Each row gives band gap and mean nearest-neighbour distance for one of 9 crystals that contain indium. The values come from r2SCAN calculations in VASP 6.6.1.

```
crystal       structure  band gap (eV)  mean nearest-neighbour distance (Å)
Al3InO6            C2/m          4.050                                1.827
Al2GaInN4           R3m          1.434                                1.923
Al2In2BN5         I-4m2          1.423                                1.912
InAgO2         P6_3/mmc          0.733                                2.108
Ga2In2As3P         P3m1          0.460                                2.486
Ga2In3Sb2As3        R3m          0.000                                2.606
InCu2Au2Sn         I4mm          0.000                                2.692
In4Ni3Ag          Im-3m          0.000                                2.767
In2CuAg           P-6m2          0.000                                2.803
```

Averaged over the 3 crystals that contain aluminium, the band gap is 2.302 eV. Over the remaining crystals it is 0.199 eV. A larger mean nearest-neighbour distance tends to go with a smaller band gap. This is a tendency, not a strict rule. Al2GaInN4 and Al2In2BN5 go against this tendency. Al2GaInN4 has the larger mean nearest-neighbour distance of the two (1.923 Å against 1.912 Å). Yet its band gap is larger: 1.434 eV against 1.423 eV.